Formation energy, volume per atom and density across crystals of space group Pm that contain phosphorus

For 10 crystals of space group Pm that contain phosphorus, the formation energy, volume per atom and density below were calculated with MACE-MPA-0 in MACE. The column for mean atomic mass is derived from the formula alone.

```
crystal     formation energy (eV/atom)  volume per atom (Å³)  density (g/cm³)  mean atomic mass (u)
SiGe5P8                          0.167                 22.57             3.36                  45.6
AlIn5As5P                       -0.272                 27.92             4.99                  83.9
GaInAsP                         -0.290                 25.06             4.81                  72.6
AlIn3As3P                       -0.302                 27.13             4.80                  78.4
AlGa3As2P2                      -0.432                 22.29             4.17                  56.0
AlGaAsP                         -0.474                 22.11             3.80                  50.7
Al4As3P                         -0.516                 22.81             3.31                  45.5
GaAlP2                          -0.529                 20.82             3.16                  39.7
Al4SbPN2                        -0.686                 16.35             3.66                  36.1
Ta2NbPN2                        -0.759                 13.53            10.51                  85.6
```

AlIn5As5P has the largest volume per atom in the table (27.92 Å³), and Ta2NbPN2 has the smallest (13.53 Å³). Where the volume per atom is larger, the formation energy is mostly higher as well. Compare AlIn3As3P and SiGe5P8: the volume per atom is 27.13 Å³ against 22.57 Å³, the formation energy -0.302 eV/atom against 0.167 eV/atom, so AlIn3As3P combines a larger volume per atom with a formation energy that is lower. Averaged over the 3 crystals that contain indium, the volume per atom is 26.70 Å³. The remaining crystals average 20.07 Å³. For SiGe5P8 and AlGa3As2P2, the volume per atom is close (22.57 Å³, 22.29 Å³), while the formation energy is not (0.167 eV/atom, -0.432 eV/atom).